# Calculated work function and maximum atomic spin moment of films with (11-20) faces

This table lists the work function and maximum atomic spin moment of 12 films with (11-20) faces. All values were calculated with PBEsol in Quantum ESPRESSO 7.5.

```
crystal          crystal structure                    film  work function (eV)  max. spin moment of an atom (μB)
Co3CuPd2(11-20)                  –  8 Å, Cu at the surface               4.583                               2.0
CrSb(11-20)              NiAs type                   3.9 Å               5.085                               3.1
CoCu2(11-20)             CdI2 type                   3.7 Å               4.551                               1.9
Co2Cu(11-20)             CdI2 type                   3.7 Å               4.468                               1.9
HfTiN2(11-20)                P-6m2                   8.9 Å               3.962                               0.2
MnFeTe2(11-20)               P-3m1                   6.1 Å               4.427                               3.4
MnSb(11-20)              NiAs type                   4.0 Å               4.479                               3.0
FeCo5(11-20)                 P-6m2                   6.1 Å               4.500                               2.9
Cr2SbTe(11-20)               P-6m2                   8.0 Å               4.457                               3.2
FeNi(11-20)                WC type                   7.4 Å               4.326                               2.9
MnCrTe2(11-20)               P-3m1                   8.2 Å               4.332                               3.7
TiN(11-20)                       –  7 Å, Ti at the surface               3.908                               0.2
```

Now compare maximum atomic spin moment and work function. In this table there is no clear relation between them. Split the table in two. The 3 crystals that contain antimony have a mean work function of 4.674 eV. The others have a mean of 4.340 eV. Which crystal has the largest work function? It is CrSb(11-20), at 5.085 eV. The smallest belongs to TiN(11-20), at 3.908 eV.